The table lists 15 cadmium-doped crystals with their distance to the site's neighbours and density of states near the Fermi level. We calculate all values with PBEsol in the unnamed code.

```
crystal        crystal structure                                                             defect  mean distance to neighbours (Å)  DOS within 0.4 eV of the Fermi level (states/eV per atom)
CoAg                        R-3m                                         Cd-doped, cell of 32 atoms                             2.71                                                       1.12
Ti2ZnPd                   P4/mmm  Cd-doped, −1% biaxial strain in the (001) plane, cell of 32 atoms                             2.89                                                       1.06
Ti3AlC                     Pm-3m                                         Cd-doped, cell of 35 atoms                             2.97                                                       0.64
Ti2Al2NiCu2Ir              P-4m2                                         Cd-doped, cell of 32 atoms                             2.66                                                       0.55
GaFeCo2                  Heusler                                         Cd-doped, cell of 32 atoms                             2.53                                                       0.50
SrPdAs                  P6_3/mmc                                         Cd-doped, cell of 24 atoms                             2.56                                                       0.49
Al12CuRu                    Amm2                                         Cd-doped, cell of 56 atoms                             2.92                                                       0.40
Nb2AlC                  P6_3/mmc                                         Cd-doped, cell of 32 atoms                             3.01                                                       0.38
ZnAl4Ni                     I422                                         Cd-doped, cell of 24 atoms                             2.63                                                       0.38
AlCo2Si2                   P-3m1                                         Cd-doped, cell of 45 atoms                             2.46                                                       0.37
Al3Ru2                    I4/mmm                                         Cd-doped, cell of 45 atoms                             2.81                                                       0.35
NaIn2TlC2                  P-6m2                                         Cd-doped, cell of 24 atoms                             3.57                                                       0.29
In3Pd2                     P-3m1                                         Cd-doped, cell of 30 atoms                             2.77                                                       0.28
AlIr                   CsCl type                                         Cd-doped, cell of 32 atoms                             2.68                                                       0.20
Ag2HgSnTe2Se2               Fmm2                                         Cd-doped, cell of 32 atoms                             2.75                                                       0.16
```

Cd-doped CoAg has the highest density of states near the Fermi level in the table, at 1.12 states/eV per atom. Cd-doped Ag2HgSnTe2Se2 has the lowest, at 0.16 states/eV per atom. In this table the distance to the site's neighbours and the density of states near the Fermi level show no clear relation.